15 films that contain nitrogen were calculated with PBEsol in VASP. The table gives their density of states near the Fermi level, mean nearest-neighbour distance and surface energy.

| crystal | crystal structure | film | DOS within 0.2 eV of the Fermi level (states/eV per atom) | mean nearest-neighbour distance (Å) | surface energy (J/m²) |
|---|---|---|---|---|---|
| ZrTiN2(10-10) | R-3m | 5.4 Å | 0.57 | 1.986 | 2.893 |
| Ti2CN(110) | P4/mmm | 8.5 Å | 0.25 | 2.057 | 1.604 |
| ZrHf2CN2(010) | Imm2 | 6.8 Å | 0.25 | 2.207 | 1.746 |
| Ta2CN(11-20) | P3m1 | 8.1 Å | 0.46 | 2.003 | 1.825 |
| WMoN(100) | I-4m2 | 8.5 Å | 0.55 | 2.071 | 2.260 |
| Zr2HfN3(10-10) | P-3m1 | 5.5 Å | 0.50 | 2.073 | 2.869 |
| TaMoN2(11-20) | P3m1 | 4.6 Å | 0.40 | 1.986 | 1.457 |
| W2MoN3(11-20) | P-6m2 | 4.3 Å | 0.64 | 2.077 | 2.310 |
| Zr5HfN6(010) | C2/m | 9.6 Å | 0.32 | 2.192 | 2.782 |
| Ta3NbN4(100) | Imm2 | 5.9 Å | 0.60 | 2.100 | 3.332 |
| ZrHf3CN(010) | Amm2 | 11.3 Å | 0.72 | 2.215 | 2.300 |
| ZnPbPN(11-20) | P3m1 | 7.5 Å | 0.17 | 2.108 | 0.579 |
| Ti2N(110) | I4_1/amd | 5.8 Å | 0.99 | 1.970 | 2.989 |
| Nb2CN(110) | P4/mmm | 8.8 Å | 0.50 | 2.148 | 1.566 |
| Zr2HfCN2(010) | Imm2 | 4.6 Å | 0.47 | 2.200 | 1.823 |

The mean nearest-neighbour distance and the surface energy do not follow each other in any clear way here. With mean nearest-neighbour distances of 2.100 Å and 2.108 Å, Ta3NbN4(100) and ZnPbPN(11-20) are almost equal in mean nearest-neighbour distance, while their surface energies of 3.332 J/m² and 0.579 J/m² differ clearly. Of all entries, ZrHf3CN(010) reaches the largest mean nearest-neighbour distance (2.215 Å), while Ti2N(110) has the smallest (1.970 Å).